### Calculated elastic constant C13, elastic constant C11 and density of states near the Fermi level of crystals that contain copper

This table collects elastic constant C13, elastic constant C11 and density of states near the Fermi level for 14 crystals that contain copper, each calculated with PBEsol in VASP.

| crystal | structure | C13 (GPa) | C11 (GPa) | DOS within 0.2 eV of the Fermi level (states/eV per atom) |
|---|---|---|---|---|
| TaCu | P4/mmm | 152.7 | 271 | 0.8 |
| Ti2CuAg | P4mm | 118.2 | 187 | 0.6 |
| GaCu2 | I4/mmm | 123.0 | 132 | 0.3 |
| NbCu2Ir | P4/mmm | 180.7 | 294 | 1.0 |
| Ga2Cu | CdI2 type | 68.8 | 112 | 0.3 |
| TlCuO2 | P-4m2 | 94.5 | 179 | 0.6 |
| CuPd2Sn | P4/mmm | 145.3 | 214 | 0.4 |
| InCuPd2 | I4/mmm | 147.6 | 210 | 0.2 |
| NiCu2Hg | P4/mmm | 128.5 | 205 | 0.3 |
| AlCu | WC type | 81.2 | 176 | 0.2 |
| Co2Cu | CdI2 type | 107.0 | 383 | 0.8 |
| Cu2SeS | P-6m2 | 95.6 | 146 | 0.7 |
| NaCu2 | P6/mmm | 33.0 | 97 | 0.3 |
| CuSe | P4_2/mmc | 65.9 | 106 | 0.3 |

As a rule, the entries with a higher elastic constant C13 are also those with a higher elastic constant C11. Compare InCuPd2 with Co2Cu. InCuPd2 has the higher elastic constant C13, 147.6 GPa against 107.0 GPa, and still its elastic constant C11 of 210 GPa is lower than the 383 GPa of Co2Cu. The tendency also fails for GaCu2 and TlCuO2. Although GaCu2 has the higher elastic constant C13 of the two (123.0 GPa versus 94.5 GPa), its elastic constant C11 is lower: 132 GPa against 179 GPa.